# Computed interlayer binding energy and band gap in sheets that contain selenium

We calculated the interlayer binding energy and band gap of 8 sheets that contain selenium with rev-vdW-DF2 in VASP and give the results in the table.

| crystal | form | binding energy of the two layers (J/m²) | band gap (eV) |
|---|---|---|---|
| WSe2 | parallel, Se over a hollow | 0.35 | 1.3 |
| GeSe | turned 180°, Ge over Ge | 0.26 | 1.0 |
| GeSb2Se4 | turned 180°, Se over a deeper Se | 0.34 | 0.0 |
| TiSe2 | parallel, Se over Se | 0.25 | 0.0 |
| CdSiTe2Se | turned 180°, Te over Se | 0.32 | 0.0 |
| Bi2Te2Se | parallel, Te over Se | 0.18 | 0.5 |
| GeBiSbSe4 | turned 180°, Se over Bi | 0.33 | 0.0 |
| Ga2TeSe | parallel, Te over a hollow | 0.25 | 0.8 |

There is no clear connection here between the interlayer binding energy and the band gap.